Calculations with LDA (VWN) in FLEUR supply the net spin moments per atom of the 6 crystals of space group Im-3m gathered in the following table. Before these calculations, the structures were relaxed with another method, PBEsol. The mean atomic mass is given by the chemical formula alone and was not calculated.

```
crystal  net moment per atom (μB)  mean atomic mass (u)
PtRu7                         0.0                   113
Fe7W                          1.7                    72
Fe7Ru                         2.0                    61
MnZn4                         0.0                    63
Fe7Co                         2.2                    56
Fe7Mo                         1.7                    61
```

Where the net spin moment per atom is larger, the mean atomic mass is usually lower. For Fe7W, the net spin moment per atom of 1.7 μB exceeds the 0.0 μB of MnZn4, yet its mean atomic mass is higher, 72 u against 63 u, contrary to the trend.